The table lists elastic constant C33, elastic constant C44 and volume per atom for 16 crystals that contain selenium, calculated with PBE+D3(BJ) in the unnamed plane-wave code.

```
crystal             C33 (GPa)  C44 (GPa)  volume per atom (Å³)
TaWSe3S (P3m1)           68.6       15.3                19.935
W2Mo2TeSe6S (P3m1)       66.9       22.8                19.986
ScNbSe4 (P-6m2)          48.6        4.8                22.260
ZrHf3Se8 (P-3m1)         46.8       14.3                24.323
Zr2SeS3 (P3m1)           46.2       12.9                22.441
Ti4Te3Se3S2 (P3m1)       45.0        6.7                22.331
HfSeS (P-3m1)            44.3       12.8                22.942
HfSeS (P3m1)             44.0       12.7                22.970
In2Se3 (R-3m)            41.2       15.4                24.929
Ga3InSeS3 (P3m1)         38.4        9.3                23.448
GaInSe2 (P6_3mc)         37.5        8.8                26.911
Al8Se5S3 (P3m1)          35.5        8.9                23.359
Ga3InSe4 (P3m1)          35.2       10.7                25.699
Al4TeSe2S (P3m1)         34.8        9.0                25.150
In8Se5S3 (P3m1)          34.6       10.6                28.126
Sn3SeS5 (P3m1)           29.7       11.0                23.053
```

Crystals with a higher elastic constant C33 mostly have a smaller volume per atom. GaInSe2 and Sn3SeS5 run against this: GaInSe2 has the higher elastic constant C33 (37.5 GPa against 29.7 GPa), yet its volume per atom is larger, 26.911 Å³ against 23.053 Å³. HfSeS (P3m1) and ZrHf3Se8 give one more exception. Although the elastic constant C33 of ZrHf3Se8 is higher (46.8 GPa compared with 44.0 GPa), the volume per atom of ZrHf3Se8 is larger: 24.323 Å³ compared with 22.970 Å³ for HfSeS (P3m1). The volume per atom spans 19.935 Å³ (TaWSe3S) to 28.126 Å³ (In8Se5S3).